**Calculated gap between filled and empty levels and defect formation energy of point defects in crystals that contain selenium**

Below, the gap between filled and empty levels and defect formation energy are listed for 15 point defects in crystals that contain selenium. These values were obtained from calculations with r2SCAN+D3(BJ) in VASP.

```
crystal,crystal structure,defect,gap between filled and empty levels (eV),defect formation energy (eV)
Sn4SeS7,Cm,"Se-on-Sn antisite (site 4 of 4), cell of 24 atoms",1.1,2.5
Mo4Se3S5,Cm,"Se-on-S antisite (site 4 of 5), cell of 24 atoms",0.9,0.4
Ga2TeSe,P6_3mc,"Se-on-Te antisite, cell of 32 atoms",0.9,-0.6
Ga8Se5S3,P3m1,"Se vacancy (site 2 of 5), cell of 47 atoms",0.8,3.0
Mo4Te3SeS4,Cm,"Te-on-S antisite (site 2 of 4), cell of 24 atoms",0.8,1.1
GeSn3Se4S4,P-3m1,"Kr interstitial, cell of 37 atoms",0.6,1.7
Ga4Se3S,P3m1,"S vacancy, cell of 31 atoms",0.5,3.7
Zr2Sn2SeS7,P3m1,"S interstitial, cell of 49 atoms",0.4,1.6
Se,P3_121,"H interstitial, cell of 28 atoms",0.0,1.1
WMo3Se6S2,Cm,"Mo vacancy (site 3 of 3), cell of 23 atoms",0.0,5.3
WMoTeSe3,P3m1,"Mo vacancy (next to 3 Se and 3 Te), cell of 35 atoms",0.0,4.1
Hf4TiSe10,P-3m1,"Se vacancy (site 5 of 5), cell of 44 atoms",0.0,4.1
Mo2Se3S,P3m1,"Mo vacancy (next to 3 S and 3 Se), cell of 23 atoms",0.0,6.1
W2Mo2Se7S,P3m1,"S-on-W antisite (next to 3 S and 3 Se), cell of 36 atoms",0.0,5.0
Zr2TiSe4S2,P3m1,"Se vacancy (site 1 of 4), cell of 35 atoms",0.0,3.7
```

The defect formation energy and the gap between filled and empty levels broadly run in opposite directions: the crystals with a higher defect formation energy mostly have a smaller gap between filled and empty levels. This does not hold for the S vacancy in Ga4Se3S and the H interstitial in Se. The defect formation energy of the S vacancy in Ga4Se3S is higher (3.7 eV against 1.1 eV), but its gap between filled and empty levels is larger, at 0.5 eV against 0.0 eV. The mean defect formation energy is 4.8 eV among the 3 crystals that contain tungsten and 2.4 eV among the others. The highest defect formation energy in the table is found for the Mo vacancy in Mo2Se3S (6.1 eV), and the lowest for the Se-on-Te antisite in Ga2TeSe (-0.6 eV).